Calculations with PBEsol in VASP 6.6.1 were performed for 9 films that contain nickel, and the resulting maximum atomic spin moment and density of states near the Fermi level are collected in the table below.

| crystal | crystal structure | film | max. spin moment of an atom (μB) | DOS within 0.2 eV of the Fermi level (states/eV per atom) |
|---|---|---|---|---|
| Ni3Au2(10-11) | R-3m | 4.7 Å | 0.8 | 1.65 |
| Ni2Pt(001) | P2/m | 18.8 Å | 0.8 | 1.64 |
| NiPd(10-10) | R-3m | 6.1 Å | 0.9 | 1.63 |
| NiPtRh(0001) | – | 13 Å, Rh at the surface | 0.9 | 1.41 |
| Ni3Cu2Pt(11-20) | – | 7 Å, Pt at the surface | 0.7 | 1.30 |
| CoNiCu(010) | Imm2 | 5.3 Å | 1.8 | 1.28 |
| FeCoNi(110) | I4mm | 5.2 Å | 2.9 | 1.24 |
| Co2NiMo2(110) | I4/mmm | 3.7 Å | 1.4 | 1.24 |
| Fe3Ni(010) | Cmmm | 7.8 Å | 2.7 | 0.99 |

Ni3Au2(10-11) is found to have the highest density of states near the Fermi level in the table (1.65 states/eV per atom), while Fe3Ni(010) has the lowest (0.99 states/eV per atom). A higher density of states near the Fermi level tends to go with a smaller maximum atomic spin moment in this table. NiPd(10-10) and Ni3Cu2Pt(11-20) run against this tendency. Although NiPd(10-10) has the higher density of states near the Fermi level (1.63 states/eV per atom, compared with 1.30 states/eV per atom for Ni3Cu2Pt(11-20)), its maximum atomic spin moment of 0.9 μB is larger than the 0.7 μB of Ni3Cu2Pt(11-20). The density of states near the Fermi level is nearly the same for Ni3Cu2Pt(11-20) and CoNiCu(010), at 1.30 states/eV per atom and 1.28 states/eV per atom. Their maximum atomic spin moment, however, is 0.7 μB and 1.8 μB.